For 13 crystals that contain tantalum, the table lists volume per atom and formation energy as calculated at the LDA level in GPAW.

```
crystal     structure  volume per atom (Å³)  formation energy (eV/atom)
TaNbC2         P4/mmm                  10.7                      −0.682
Ta3Sb           Pm-3n                  17.5                      −0.155
TaNbN2           Pmm2                  10.4                      −1.583
TaAl        CsCl type                  15.9                       0.093
TaNbP2           P3m1                  18.4                      −0.162
Ta3Si3Ge5C       P3m1                  19.2                       0.409
Ba2TaFeO6      P4/mmm                  12.6                      −2.905
TaMo5            P2/m                  15.3                      −0.069
Sr2TaAlO6       Fm-3m                  11.4                      −3.476
Zr5TaSi2C4      P-3m1                  14.1                      −0.891
TaWMoAsP2          Cm                  14.9                      −0.599
TaMnAlNi        F-43m                  12.6                      −0.326
Hf5TaSi2C4      P-3m1                  13.7                      −0.899
```

At the top end of volume per atom is Ta3Si3Ge5C with 19.2 Å³. At the bottom end is TaNbN2 with 10.4 Å³. Crystals with a larger volume per atom mostly have a higher formation energy as well. Ba2TaFeO6 and TaNbC2 go against this: Ba2TaFeO6 has the larger volume per atom of the two (12.6 Å³ against 10.7 Å³), yet its formation energy is lower (−2.905 eV/atom against −0.682 eV/atom).